## Table of work function, density of states near the Fermi level and maximum atomic spin moment for films that contain manganese

This table collects calculated work function, density of states near the Fermi level and maximum atomic spin moment for 10 films that contain manganese. All values come from WC calculations carried out in GPAW 26.7.0. The calculations start from structures relaxed beforehand with PBEsol.

| crystal | crystal structure | film | work function (eV) | DOS within 0.2 eV of the Fermi level (states/eV per atom) | max. spin moment of an atom (μB) |
|---|---|---|---|---|---|
| MnFe3(110) | P4/mmm | 7.8 Å | 4.98 | 1.184 | 2.432 |
| MnP(100) | Pnma | 7.7 Å | 4.86 | 0.837 | 2.100 |
| MnCoNiPd(110) | Pmm2 | 8.5 Å | 4.85 | 0.980 | 3.638 |
| MnZn(110) | CsCl type | 10.4 Å | 4.74 | 0.793 | 3.283 |
| MnAl2Cu(110) | P4/mmm | 7.9 Å | 4.64 | 0.569 | 2.704 |
| MnSi(001) | P2_13 | 4.5 Å | 4.45 | 0.628 | 2.667 |
| MnFeSeS(11-20) | R3m | 5.2 Å | 4.36 | 0.758 | 3.547 |
| MnFe5(100) | C2/m | 3.4 Å | 4.10 | 1.406 | 2.572 |
| BaMn2P2(101) | – | 7 Å, P at the surface | 3.97 | 0.782 | 2.734 |
| Y2Mn2AlSb(010) | Amm2 | 7.9 Å | 3.43 | 0.847 | 3.258 |

Across the table, the density of states near the Fermi level does not follow the maximum atomic spin moment in any evident way.